**Calculated volume per atom and density of crystals of space group P4/nmm that contain fluorine**

Using UPET and PET-OMat-S, we obtained the volume per atom and density of 13 crystals of space group P4/nmm that contain fluorine, listed in the table that follows. The mean atomic mass listed alongside is simply derived from each formula.

```
crystal,volume per atom (Å³),mean atomic mass (u),density (g/cm³)
CaFeSbF,18.177,59,5.4
SrAgSF,19.309,62,5.3
CaFePF,14.924,36,4.1
BaClF,24.317,64,4.4
LaOF,16.341,58,5.9
SrZnPF,18.631,51,4.5
SrClF,20.450,47,3.8
BaAlGeF,22.822,64,4.7
CaHF,13.770,20,2.4
PbClF,21.119,87,6.9
YOF,13.640,41,5.0
SmCoAsF,15.678,76,8.0
SrBrF,22.710,62,4.5
```

BaClF has the largest volume per atom in the table, at 24.317 Å³, and YOF has the smallest volume per atom, at 13.640 Å³. Crystals with a higher mean atomic mass tend to have a larger volume per atom as well, though not necessarily without exceptions. SmCoAsF and SrClF run against this pattern. SmCoAsF has the higher mean atomic mass (76 u vs. 47 u), and still its volume per atom, 15.678 Å³, is smaller than the 20.450 Å³ found for SrClF. A second exception is PbClF, which has a higher mean atomic mass than BaClF (87 u against 64 u), yet its volume per atom is smaller than that of BaClF (21.119 Å³ against 24.317 Å³). Of the crystals listed, 3 contain chlorine. Their volume per atom averages 21.962 Å³, against 17.600 Å³ for the remaining ones.